**Table of mean nearest-neighbour distance and maximum zone-centre phonon frequency without LO shift for crystals of space group Pmmm**

This table holds calculated mean nearest-neighbour distance and maximum zone-centre phonon frequency without LO shift for 11 crystals of space group Pmmm, obtained with SevenNet-l3i5 in SevenNet 0.13.0.

```
crystal	mean nearest-neighbour distance (Å)	max. phonon at Γ, no LO shift (cm⁻¹)
HfSi2PbO8	1.89	855.0
KNaTaNbO6	2.17	849.2
KNaNbSbO6	2.17	829.6
KNaNbVO6	2.10	820.7
HfV3O8	1.96	816.1
HfNb3O8	2.06	678.7
HfTa3O8	2.04	620.3
CaCuSO	2.26	369.2
Mn3Fe9Co4	2.44	308.9
AlCuPbAs2	2.65	262.0
CoNiIrMo	2.59	252.8
```

The mean nearest-neighbour distance ranged from 1.89 Å for HfSi2PbO8 to 2.65 Å for AlCuPbAs2. As a tendency, crystals with a higher maximum zone-centre phonon frequency without LO shift showed a smaller mean nearest-neighbour distance. This did not hold for KNaTaNbO6 and HfTa3O8. KNaTaNbO6 had a higher maximum zone-centre phonon frequency without LO shift (849.2 cm⁻¹, against 620.3 cm⁻¹ for HfTa3O8), and yet its mean nearest-neighbour distance was larger: 2.17 Å against 2.04 Å. The series HfV3O8 1.96 Å, HfNb3O8 2.06 Å, HfTa3O8 2.04 Å differed in one element only, taken down a group, but the mean nearest-neighbour distance showed no steady trend.

Whether all of these crystals can be made was not settled by the calculations, and some are known only on paper.